For 10 crystals that contain cobalt, the table gives formation energy, density and mean nearest-neighbour distance. Everything in it was computed with r2SCAN in VASP. The mean atomic mass column comes straight from the formula, not from the calculations.

| crystal | formation energy (eV/atom) | mean atomic mass (u) | density (g/cm³) | mean nearest-neighbour distance (Å) |
|---|---|---|---|---|
| CoCuPt (I4mm) | -0.044 | 105.9 | 13.70 | 2.5576 |
| Co2NiRhRu (Cm) | 0.098 | 76.1 | 10.41 | 2.5261 |
| Co3IrSi3Ge (R3) | -0.393 | 65.7 | 9.37 | 2.3413 |
| CoPt3Si4 (Cm) | -0.648 | 94.6 | 11.10 | 2.3379 |
| CoNi3Si4 (R3) | -0.424 | 43.4 | 6.61 | 2.3237 |
| Co3NiSi3Ge (R3) | -0.362 | 49.0 | 7.40 | 2.3144 |
| Co3NiRuSi10 (Imm2) | -0.388 | 41.2 | 5.24 | 2.3052 |
| CoNi6PtSi8 (Pm) | -0.503 | 51.9 | 7.04 | 2.2815 |
| Co2P (antifluorite) | -0.493 | 49.6 | 7.43 | 2.2108 |
| BaCaCoWO6 (F-43m) | -2.554 | 51.6 | 6.83 | 2.1160 |

The highest formation energy here belongs to Co2NiRhRu, at 0.098 eV/atom. The lowest formation energy belongs to BaCaCoWO6, at -2.554 eV/atom. As a rule, a larger mean nearest-neighbour distance goes along with a higher formation energy in this table, though it doesn't hold for every pair. It doesn't hold for CoPt3Si4 and Co3NiRuSi10. With 2.3379 Å against 2.3052 Å, CoPt3Si4 has the larger mean nearest-neighbour distance of the two, yet its formation energy (-0.648 eV/atom) is lower than that of Co3NiRuSi10 (-0.388 eV/atom). A further case is Co3IrSi3Ge versus Co3NiSi3Ge: with 2.3413 Å against 2.3144 Å, Co3IrSi3Ge has a larger mean nearest-neighbour distance, but with -0.393 eV/atom against -0.362 eV/atom, its formation energy is lower.